The table below lists the density of states near the Fermi level, formation energy and mean nearest-neighbour distance of 8 crystals that contain iridium, calculated with LDA in VASP 6.6.1. No calculation is needed for the mean atomic mass, which is determined by the formula.

| crystal | DOS within 0.2 eV of the Fermi level (states/eV per atom) | formation energy (eV/atom) | mean atomic mass (u) | mean nearest-neighbour distance (Å) |
|---|---|---|---|---|
| Al3NiIrRu (P4mm) | 0.3 | -0.803 | 72.2 | 2.52 |
| V3Ir (Pm-3n) | 0.7 | -0.502 | 86.3 | 2.42 |
| ScIrAs (P-62m) | 0.6 | -1.039 | 104.0 | 2.57 |
| CoCuRhIr (P3m1) | 1.1 | 0.084 | 104.4 | 2.53 |
| PdIr3Si3Ge (Pm) | 0.2 | -0.651 | 105.0 | 2.41 |
| AlIrWMo (Pmmm) | 0.5 | -0.275 | 124.7 | 2.60 |
| CuIr (WC type) | 1.1 | 0.148 | 127.9 | 2.61 |
| TiAgIr2 (P4/mmm) | 0.8 | -0.339 | 135.0 | 2.71 |

The mean nearest-neighbour distance ranges from 2.41 Å for PdIr3Si3Ge to 2.71 Å for TiAgIr2. On the whole, the mean nearest-neighbour distance follows the mean atomic mass, with a higher mean atomic mass usually accompanied by a larger mean nearest-neighbour distance. This does not hold for PdIr3Si3Ge and Al3NiIrRu. The mean atomic mass of PdIr3Si3Ge is higher (105.0 u against 72.2 u), while its mean nearest-neighbour distance is smaller (2.41 Å against 2.52 Å).